The table below gives the lattice parameter c, degree of spin polarisation near the Fermi level, net spin moment per atom and volume per atom of 9 crystals of the CdI2 type, calculated with PBEsol in GPAW 26.7.0.

\begin{tabular}{lrrrr}
\hline
crystal & c (Å) & degree of spin polarisation (\%) & net moment per atom (μB) & volume per atom (Å³) \\
\hline
Co2Ni & 6.0194 & 66.66 & 1.3 & 10.5 \\
Co2Pt & 6.2424 & 57.90 & 1.2 & 12.3 \\
Co2Cu & 6.1220 & 56.73 & 1.1 & 10.8 \\
CoNi2 & 6.0209 & 72.88 & 1.0 & 10.5 \\
Ni2Rh & 6.1422 & 41.67 & 0.6 & 11.8 \\
CoIr2 & 6.3556 & 15.61 & 0.5 & 13.0 \\
CoCu2 & 6.2239 & 55.15 & 0.5 & 11.1 \\
CoRu2 & 6.2938 & 1.26 & 0.3 & 12.5 \\
VTe2 & 6.4558 & 0.56 & 0.2 & 23.6 \\
\hline
\end{tabular}

The lattice parameter c and the volume per atom tend to rise together: crystals with a larger lattice parameter c mostly show a larger volume per atom. An exception can be seen in CoCu2, whose lattice parameter c (6.2239 Å) is larger than that of Ni2Rh (6.1422 Å), while its volume per atom (11.1 Å³) is smaller than that of Ni2Rh (11.8 Å³).